Crystals of space group P4/mmm: Fermi velocity, density of states near the Fermi level and maximum atomic spin moment

We report here the Fermi velocity, density of states near the Fermi level and maximum atomic spin moment of 6 crystals of space group P4/mmm, as calculated at the LDA level in ABINIT 10.8.3. The geometries were taken from earlier relaxations performed with PBEsol. Unlike the other columns, the mean atomic mass is obtained from the formula rather than from the calculations.

```
crystal  mean Fermi velocity (×10⁵ m/s)  mean atomic mass (u)  DOS within 0.2 eV of the Fermi level (states/eV per atom)  max. spin moment of an atom (μB)
ZrVN2                              4.28                    43                                                        0.7                               0.6
Al2CoCu                            4.44                    44                                                        0.5                               0.0
Al2CoAg                            4.92                    55                                                        0.5                               0.4
Co2NiIr                            2.81                    92                                                        1.4                               1.4
Co2NiPt                            3.16                    93                                                        1.1                               1.7
ZnNiPt2                            3.32                   129                                                        1.1                               0.0
```

Broadly speaking, the density of states near the Fermi level and the Fermi velocity move in opposite directions: where the former is higher, the latter is usually lower. Values of the Fermi velocity range from 2.81 ×10⁵ m/s for Co2NiIr to 4.92 ×10⁵ m/s for Al2CoAg.